# Table of minimum direct gaps for crystals that contain zinc

We ran B3LYP calculations in the unnamed code for 16 crystals that contain zinc. The table shows the resulting minimum direct gaps. Structure relaxation was done separately, with PBEsol. The column for mean atomic mass comes from the formula alone.

```json
[
  {"crystal": "Mg3Zn2O5 (I4/mmm)", "minimum direct gap (eV)": 5.323, "mean atomic mass (u)": 28.4},
  {"crystal": "MgZnO2 (P3m1)", "minimum direct gap (eV)": 3.751, "mean atomic mass (u)": 30.4},
  {"crystal": "Sc2ZnO4 (spinel)", "minimum direct gap (eV)": 5.209, "mean atomic mass (u)": 31.3},
  {"crystal": "ZnGeO2 (P3m1)", "minimum direct gap (eV)": 2.033, "mean atomic mass (u)": 42.5},
  {"crystal": "MgZn3S4 (P3m1)", "minimum direct gap (eV)": 3.889, "mean atomic mass (u)": 43.6},
  {"crystal": "ZnS (P6_3mc)", "minimum direct gap (eV)": 3.805, "mean atomic mass (u)": 48.7},
  {"crystal": "ZnS (zinc blende)", "minimum direct gap (eV)": 3.752, "mean atomic mass (u)": 48.7},
  {"crystal": "ZnCdO2 (P3m1)", "minimum direct gap (eV)": 1.534, "mean atomic mass (u)": 52.4},
  {"crystal": "ZnSnO2 (P3m1)", "minimum direct gap (eV)": 1.609, "mean atomic mass (u)": 54.0},
  {"crystal": "Zn3CdS4 (P3m1)", "minimum direct gap (eV)": 3.097, "mean atomic mass (u)": 54.6},
  {"crystal": "Zn3HgS4 (P3m1)", "minimum direct gap (eV)": 2.273, "mean atomic mass (u)": 65.6},
  {"crystal": "Zn2Cd2SeS3 (P3m1)", "minimum direct gap (eV)": 2.185, "mean atomic mass (u)": 66.3},
  {"crystal": "Zn3PbS4 (P3m1)", "minimum direct gap (eV)": 2.384, "mean atomic mass (u)": 66.4},
  {"crystal": "Zn3HgTe3S (Pmm2)", "minimum direct gap (eV)": 1.742, "mean atomic mass (u)": 101.4},
  {"crystal": "ZnHg4S5 (I-4m2)", "minimum direct gap (eV)": 1.022, "mean atomic mass (u)": 102.8},
  {"crystal": "ZnPb3Te2Se2 (R3m)", "minimum direct gap (eV)": 1.373, "mean atomic mass (u)": 137.5}
]
```

In this table, the mean atomic mass tends to drop as the minimum direct gap rises. The tendency does not hold for Zn3PbS4 compared with ZnCdO2. Zn3PbS4 has the larger minimum direct gap, 2.384 eV against 1.534 eV. Its mean atomic mass of 66.4 u is still higher than the 52.4 u of ZnCdO2.